# Calculated electron affinity, ionisation energy and band gap of films that contain oxygen

The table below gives the electron affinity, ionisation energy and band gap of 7 films that contain oxygen. All values were obtained from PBEsol+U calculations carried out in VASP. The geometries were taken from earlier relaxations performed with PBE.

| crystal | crystal structure | film | electron affinity (eV) | ionisation energy (eV) | band gap (eV) |
|---|---|---|---|---|---|
| TiWO4(001) | P2_1/c | 9.9 Å | 4.67 | 4.961 | 0.290 |
| ZnSn2O5(001) | Cmcm | 10.4 Å | 5.96 | 6.682 | 0.726 |
| VAlO4(100) | I-4m2 | 7.4 Å | 6.35 | 7.962 | 1.615 |
| TiO2(001) | I4_1/amd | 12.1 Å | 4.46 | 6.162 | 1.703 |
| TiSiO4(100) | Cmmm | 12.6 Å | 5.91 | 7.705 | 1.800 |
| MgZnO2(110) | P4/mmm | 6.4 Å | 3.35 | 5.168 | 1.813 |
| TiSnO4(100) | I-4m2 | 3.9 Å | 5.00 | 7.758 | 2.755 |

At 6.35 eV, the electron affinity of VAlO4(100) is the largest in the set. The smallest value, 3.35 eV, belongs to MgZnO2(110). In general, the electron affinity tends to be larger where the ionisation energy is higher. TiSnO4(100) and ZnSn2O5(001) depart from this pattern: with 7.758 eV against 6.682 eV, TiSnO4(100) has the higher ionisation energy, yet its electron affinity of 5.00 eV is smaller than the 5.96 eV found for ZnSn2O5(001).